The table lists the band gaps of 12 crystals of space group C2/m, calculated with PBE0@PBE in GPAW. A relaxation with PBEsol provides the crystal structures used here. We obtain the mean atomic mass from the formula, not from the calculations.

\begin{tabular}{lrr}
\hline
crystal & mean atomic mass (u) & band gap (eV) \\
\hline
Ba2TaBiO6 & 76.1 & 4.269 \\
Ba2LaSbO6 & 63.1 & 6.585 \\
Ga4SiO8 & 33.5 & 5.221 \\
NaTlSb2Te4 & 122.7 & 1.284 \\
Li3Al2GaO6 & 20.0 & 7.742 \\
Pb5Te2Se3 & 152.8 & 1.212 \\
NaTlSb2Se4 & 98.3 & 1.097 \\
NaTlSb2S4 & 74.9 & 1.296 \\
BaSn2PbS4 & 88.8 & 1.808 \\
Ga2O3 & 37.5 & 4.750 \\
Na3YIn2S6 & 48.3 & 3.828 \\
Mg3ZnSe4 & 56.8 & 2.404 \\
\hline
\end{tabular}

In most pairs of crystals, the one with the higher mean atomic mass has the smaller band gap. Ba2TaBiO6 and Mg3ZnSe4 go against this tendency: Ba2TaBiO6 has the higher mean atomic mass (76.1 u against 56.8 u), yet its band gap is larger (4.269 eV against 2.404 eV). Ba2TaBiO6 and NaTlSb2S4 have nearly the same mean atomic mass (76.1 u and 74.9 u) but clearly different band gaps (4.269 eV and 1.296 eV). The mean band gap is 5.713 eV for the 5 crystals that contain oxygen and 1.847 eV for all others. The band gap does not change in one direction along NaTlSb2S4 1.296 eV, NaTlSb2Se4 1.097 eV, NaTlSb2Te4 1.284 eV, even though only one element descends its group.